Results for crystals of space group P4/mmm that contain arsenic: volume per atom and density

We computed the volume per atom and density of 8 crystals of space group P4/mmm that contain arsenic at the PBE level in VASP, and the table gathers the values. The mean atomic mass needs no calculation beyond the formula of each crystal.

| crystal | mean atomic mass (u) | volume per atom (Å³) | density (g/cm³) |
|---|---|---|---|
| TaAs | 128 | 20.5 | 10.4 |
| LaLuAs2 | 116 | 26.6 | 7.2 |
| RbTaAs2 | 104 | 22.8 | 7.6 |
| Sn5As3 | 102 | 24.5 | 6.9 |
| As2Se | 76 | 25.7 | 4.9 |
| AlAs5 | 67 | 26.8 | 4.1 |
| InAsS4 | 53 | 36.4 | 2.4 |
| AsO | 45 | 15.3 | 4.9 |

TaAs has the highest density in the table, at 10.4 g/cm³, and InAsS4 has the lowest density, at 2.4 g/cm³. On the whole, the mean atomic mass rises with the density.

One exception is given by AsO and AlAs5: the density is higher for AsO (4.9 g/cm³) than for AlAs5 (4.1 g/cm³), while the mean atomic mass is lower for AsO (45 u) than for AlAs5 (67 u). Since density is the mean atomic mass divided by the volume per atom, the more spacious packing of AlAs5 (26.8 Å³, against 15.3 Å³ for AsO) explains why it is less dense despite its heavier atoms.